### Change in volume per atom, distance to the site's neighbours and substitution energy in a set of point defects in crystals that contain carbon

This table covers change in volume per atom, distance to the site's neighbours and substitution energy for 9 point defects in crystals that contain carbon. The numbers come from calculations. They were run in GPAW 26.7.0 with PBEsol.

| crystal | crystal structure | defect | change in volume (%) | mean distance to neighbours (Å) | substitution energy (eV) |
|---|---|---|---|---|---|
| Ge7C | P-43m | B-doped, cell of 32 atoms | 0.42 | 2.1578 | −1.58 |
| Si7C | R3m | H-doped, cell of 32 atoms | 4.36 | 1.5278 | −1.37 |
| Si3Ge4C | R3m | Ga-doped, cell of 32 atoms | 0.36 | 2.4014 | −0.79 |
| Si5SnC6 | Cm | Al-doped, cell of 24 atoms | 1.16 | 1.9962 | 1.39 |
| TiSiC2 | P6_3mc | Sb-doped, cell of 32 atoms | 2.79 | 2.1021 | 2.71 |
| Si7Ge6C | R3 | B-doped, cell of 28 atoms | −2.80 | 2.0973 | 0.78 |
| ZrSiC2 | P6_3mc | Lu-doped, +1% biaxial strain in the (0001) plane, cell of 32 atoms | 0.43 | 2.2247 | 1.45 |
| TaNbC | P3m1 | B-doped, cell of 27 atoms | 0.51 | 2.2116 | 0.74 |
| C | diamond | P-doped, cell of 32 atoms | 4.71 | 1.7212 | 6.03 |

A larger distance to the site's neighbours mostly goes with a smaller change in volume per atom. The link is not strict. An exception is Lu-doped ZrSiC2 compared with B-doped Si7Ge6C. Its distance to the site's neighbours is larger: 2.2247 Å versus 2.0973 Å. Its change in volume per atom is larger: 0.43 % versus −2.80 %. The distance to the site's neighbours of Sb-doped TiSiC2 is 2.1021 Å. The distance to the site's neighbours of B-doped Si7Ge6C is 2.0973 Å, nearly the same. The change in volume per atom is 2.79 % for Sb-doped TiSiC2 and −2.80 % for B-doped Si7Ge6C. Split the table into two groups. The 3 crystals that contain germanium have a mean change in volume per atom of −0.67 %. The rest average 2.33 %. All defects here carry no charge. Atoms are exchanged with the pure elements.